Below you'll find maximum atomic spin moment and gap between filled and empty levels for 9 point defects in crystals that contain oxygen. These are calculated values (HSEsol, run in VASP). For the geometries, I used structures that had already been relaxed with r2SCAN, a different method.

```
crystal	crystal structure	defect	max. spin moment of an atom (μB)	gap between filled and empty levels (eV)
Sr3BPO3	P6_3/mmc	12.5% S	0.0	0.0
K3NbO8	I-42m	K vacancy (12-fold site), cell of 23 atoms	0.1	0.0
LaYTa2O8	C2	Cu interstitial, cell of 25 atoms	0.2	0.7
ScAl2BiO6	R3	Bi vacancy, cell of 39 atoms	0.2	0.7
SrWO4	I4_1/a	V-doped, cell of 24 atoms	0.3	0.7
LuYTa2O8	P2	Hf-doped, cell of 24 atoms	0.3	0.5
ScInCu2O4	P-3m1	N-doped, cell of 32 atoms	0.3	0.3
KPd2O3	R-3m	Ba-doped, cell of 48 atoms	0.6	1.1
NiCO3	R-3c	Zn-doped, cell of 40 atoms	1.7	5.0
```

Crystals with a larger maximum atomic spin moment mostly have a larger gap between filled and empty levels as well, though not in every case. One exception is N-doped ScInCu2O4 compared with the Cu interstitial in LaYTa2O8: the maximum atomic spin moment of N-doped ScInCu2O4 is larger (0.3 μB against 0.2 μB), but its gap between filled and empty levels is smaller, at 0.3 eV against 0.7 eV. Likewise for Hf-doped LuYTa2O8 and the Bi vacancy in ScAl2BiO6, the maximum atomic spin moment is larger for Hf-doped LuYTa2O8 (0.3 μB, compared with 0.2 μB for the Bi vacancy in ScAl2BiO6), and still the gap between filled and empty levels of Hf-doped LuYTa2O8 is smaller (0.5 eV, compared with 0.7 eV).